We calculated the surface energy, density of states near the Fermi level and work function of 9 films that contain titanium with PBEsol, using VASP, and list them in the following table.

\begin{tabular}{lrrrrr}
\hline
crystal & crystal structure & film & surface energy (J/m²) & DOS within 0.2 eV of the Fermi level (states/eV per atom) & work function (eV) \\
\hline
TiB2(11-20) & P6/mmm & 6.0 Å & 4.38 & 0.45 & 4.694 \\
Ti5VC6(010) & C2/m & 4.5 Å & 3.92 & 0.50 & 3.903 \\
TiNbSi4(100) & Amm2 & 7.0 Å & 2.06 & 0.50 & 4.607 \\
Ti2BC(010) & P2\_1/m & 9.1 Å & 3.67 & 0.52 & 3.903 \\
TiH2(110) & fluorite & 4.6 Å & 1.86 & 0.57 & 3.316 \\
Ti2ZnAg(110) & P4/mmm & 6.0 Å & 1.77 & 1.33 & 4.150 \\
TiAg(100) & P4/nmm & 4.3 Å & 1.87 & 1.39 & 3.941 \\
Ti9Se2(010) & Pbam & 7.7 Å & 1.59 & 1.54 & 3.866 \\
Ti3Nb(100) & I4/mmm & 7.8 Å & 1.90 & 1.86 & 4.158 \\
\hline
\end{tabular}

TiB2(11-20) has the highest surface energy (4.38 J/m²) and Ti9Se2(010) the lowest surface energy (1.59 J/m²). A higher surface energy mostly goes with a lower density of states near the Fermi level, though not in every case. Compared with Ti2ZnAg(110), Ti3Nb(100) has a higher surface energy (1.90 J/m² versus 1.77 J/m²) and yet a higher density of states near the Fermi level (1.86 states/eV per atom versus 1.33 states/eV per atom). TiH2(110) and TiAg(100) nearly match in surface energy (1.86 J/m², 1.87 J/m²) but not in density of states near the Fermi level (0.57 states/eV per atom, 1.39 states/eV per atom).